The table below lists the electron affinity and minimum direct gap of 6 films that contain oxygen, which we calculate with PBE+D4 in VASP. We take the structures from an earlier relaxation with PBEsol.

```
crystal       crystal structure    film  electron affinity (eV)  minimum direct gap (eV)
GaInO3(0001)                R-3   9.4 Å                    4.41                      1.9
Ga2O3(0001)                R-3c  13.4 Å                    4.05                      2.8
SiO2(0001)               P3_221  10.9 Å                    4.57                      3.8
Au2O3(010)                 Fdd2   9.6 Å                    6.26                      0.3
CO2(001)               P4_12_12   4.2 Å                    3.83                      5.5
CaSO4(110)                F-43m   9.0 Å                    2.62                      4.0
```

Most crystals that have a larger minimum direct gap show a smaller electron affinity. Compare SiO2(0001) with GaInO3(0001): SiO2(0001) has the larger minimum direct gap, 3.8 eV against 1.9 eV, while its electron affinity of 4.57 eV is larger than the 4.41 eV of GaInO3(0001).